Using CP2K and PBE, the mean nearest-neighbour distance and effective hole mass were calculated for 10 crystals of three elements, as listed in the table below.

```
crystal	mean nearest-neighbour distance (Å)	hole mass (mₑ)
TiNiGe (half-Heusler)	2.46	0.879
CaHfO3 (cubic perovskite)	2.21	1.230
HfTiO4 (P2_12_12)	1.96	2.943
MgZn3Se4 (I-42m)	2.51	0.271
SrHfO3 (I4/mcm)	2.19	2.163
GaBiO3 (R32)	2.12	1.140
Ba3CaH8 (Pm-3m)	2.56	0.351
LuNiP (half-Heusler)	2.54	0.211
AlBiO3 (R3c)	1.99	1.698
Ga4As3P (P3m1)	2.45	0.069
```

As a rule, the mean nearest-neighbour distance goes down as the effective hole mass goes up, though not in every case. Ba3CaH8 does not fit this tendency. Its effective hole mass is larger than that of Ga4As3P (0.351 mₑ against 0.069 mₑ), yet its mean nearest-neighbour distance is larger (2.56 Å against 2.45 Å). Of all the crystals listed, HfTiO4 comes out with the largest effective hole mass (2.943 mₑ), while Ga4As3P has the smallest (0.069 mₑ).